In this section I turn to 13 crystals that contain magnesium. Their density, band gap and volume per atom, as listed below, come from calculations with PBEsol that I carried out in SIESTA. Unlike the other columns, the mean atomic mass requires no calculation of the kind described here, since it is fixed by the formula.

| crystal | structure | density (g/cm³) | band gap (eV) | volume per atom (Å³) | mean atomic mass (u) |
|---|---|---|---|---|---|
| Mg2CdO3 | I4/mmm | 5.26 | 1.131 | 11.00 | 34.84 |
| MgCd3Te4 | Pm | 5.37 | 1.202 | 33.73 | 108.99 |
| Y3Mg2Zn | P-3m1 | 4.27 | 0.000 | 24.67 | 63.45 |
| Mg2Zn2Se3S | P3m1 | 3.89 | 1.922 | 23.92 | 56.04 |
| LiMg3 | Fm-3m | 1.56 | 0.000 | 21.21 | 19.96 |
| MgCd3TeSe3 | P3m1 | 5.09 | 0.703 | 29.60 | 90.76 |
| MgIn2 | Cmmm | 5.77 | 0.000 | 24.37 | 84.65 |
| Mg3Cd5Si4 | P-43m | 4.86 | 0.000 | 21.26 | 62.28 |
| MgCdSnS3 | P3m1 | 4.71 | 0.558 | 20.66 | 58.60 |
| MgZnCdHgTe4 | Aem2 | 5.77 | 0.811 | 32.83 | 114.14 |
| LaMg | CsCl type | 4.56 | 0.000 | 29.73 | 81.61 |
| MgH2 | rutile | 1.43 | 3.389 | 10.16 | 8.77 |
| MgCO3 | R-3c | 2.99 | 4.888 | 9.37 | 16.86 |

I find that mean atomic mass and volume per atom tend to rise together: where the mean atomic mass is higher, the volume per atom is usually larger as well. A counterexample: Mg2CdO3 (mean atomic mass 34.84 u, volume per atom 11.00 Å³) and LiMg3 (mean atomic mass 19.96 u, volume per atom 21.21 Å³). The mean atomic mass of Mg2CdO3 is higher, yet its volume per atom is smaller. The mean volume per atom is 32.05 Å³ for the 3 crystals that contain tellurium and 19.64 Å³ for all the others. Of the crystals in the table, MgCd3Te4 has the largest volume per atom, 33.73 Å³, and MgCO3 the smallest, 9.37 Å³.